# Calculated mean nearest-neighbour distance and density of crystals that contain nickel

Calculated with HSE12 in the unnamed code, the mean nearest-neighbour distance and density of 6 crystals that contain nickel are summarized in the following table. Mean atomic masses were taken from the formulas and are not results of the calculations.

```
crystal,structure,mean nearest-neighbour distance (Å),density (g/cm³),mean atomic mass (u)
Ni8W,I4/mmm,2.4638,11.121,72.6
GaNi5P,P4/mmm,2.2883,8.391,56.3
CoNiPt2,P4/mmm,2.6541,15.271,126.9
CoNi3,Cu3Au type,2.5073,8.754,58.8
Ni4Mo,I4/m,2.4933,9.842,66.1
InNi2Cu,I4/mmm,2.5850,9.454,73.9
```

- With few exceptions, the mean nearest-neighbour distance is larger where the mean atomic mass is higher.
- Exceptions do occur. Ni8W has a higher mean atomic mass than CoNi3 (72.6 u against 58.8 u), yet its mean nearest-neighbour distance is smaller (2.4638 Å against 2.5073 Å).
- The mean nearest-neighbour distance ranges from 2.2883 Å for GaNi5P to 2.6541 Å for CoNiPt2.